The table holds band gap and effective hole mass for 8 crystals of three elements. The values come from r2SCAN+rVV10 calculations run in VASP 6.6.1. All calculations use structures relaxed earlier with LDA.

\begin{tabular}{lrr}
\hline
crystal & band gap (eV) & hole mass (mₑ) \\
\hline
In3AsP2 (P6\_3mc) & 0.9 & 0.167 \\
In4AsP3 (Amm2) & 0.9 & 0.153 \\
GdScO3 (P3m1) & 4.0 & 0.972 \\
GaAlSb2 (Cm) & 0.7 & 0.173 \\
MgPbS2 (R3m) & 1.4 & 0.707 \\
Al4AsP3 (Amm2) & 1.6 & 0.331 \\
Al2CdTe4 (I-4) & 2.0 & 0.308 \\
MgGeN2 (Pna2\_1) & 3.5 & 0.602 \\
\hline
\end{tabular}

Where the band gap is larger, the effective hole mass is mostly larger too. An exception: Al2CdTe4, with band gap 2.0 eV, has an effective hole mass of 0.308 mₑ, while MgPbS2, with band gap 1.4 eV, has 0.707 mₑ. So Al2CdTe4 has the larger band gap, but its effective hole mass is smaller. Effective hole mass ranges from 0.153 mₑ for In4AsP3 to 0.972 mₑ for GdScO3.